We calculated minimum direct gaps for 8 crystals of two elements with LDA+SOC, using Elk. The table gives the results. The calculations use structures relaxed with PBE. Mean atomic masses follow from the chemical formulas and are not results of the calculations.

```
crystal	structure	minimum direct gap (eV)	mean atomic mass (u)
SiGe	zinc blende	1.1	50
AlN	zinc blende	4.0	20
PbTe	rock salt	0.2	167
TiGe	zinc blende	0.2	60
GaN	zinc blende	1.5	42
BN	zinc blende	8.7	12
ScN	zinc blende	2.3	29
GeTe	rock salt	0.3	100
```

Replacing one element by the next in its group lowers the minimum direct gap each time: BN 8.7 eV, AlN 4.0 eV, GaN 1.5 eV. Crystals with a higher mean atomic mass mostly have a smaller minimum direct gap. An exception: the mean atomic mass of GeTe is higher than that of TiGe (100 u against 60 u), whereas its minimum direct gap is larger (0.3 eV against 0.2 eV).